## Crystals of three elements: volume per atom, elastic constant C11, band gap and Young's modulus

Table contents: volume per atom, elastic constant C11, band gap and Young's modulus of 8 crystals of three elements, from PBEsol calculations performed with VASP.

```
crystal   structure  volume per atom (Å³)  C11 (GPa)  band gap (eV)  Young's modulus (GPa)
Ga2CdTe4        I-4                  31.4         45          1.105                     44
KCdAs        P4/nmm                  26.9         70          0.173                     43
Zn2CdS3       I-4m2                  21.0        115          1.557                     72
Pt2BrN        P-4m2                  16.2        185          0.000                     55
In4CN3        Pm-3m                  12.8        277          0.000                    236
AlNiCu         P3m1                  12.1        231          0.000                    155
LiTiO2     I4_1/amd                   8.5        475          0.000                    328
ZnSiO3          R3c                   8.4        512          3.668                    366
```

ZnSiO3 has the highest elastic constant C11 in the table (512 GPa), and Ga2CdTe4 has the lowest elastic constant C11 (45 GPa). A larger volume per atom is mostly accompanied by a lower elastic constant C11. Compared with AlNiCu, In4CN3 has a larger volume per atom (12.8 Å³ against 12.1 Å³), while its elastic constant C11 is higher (277 GPa against 231 GPa).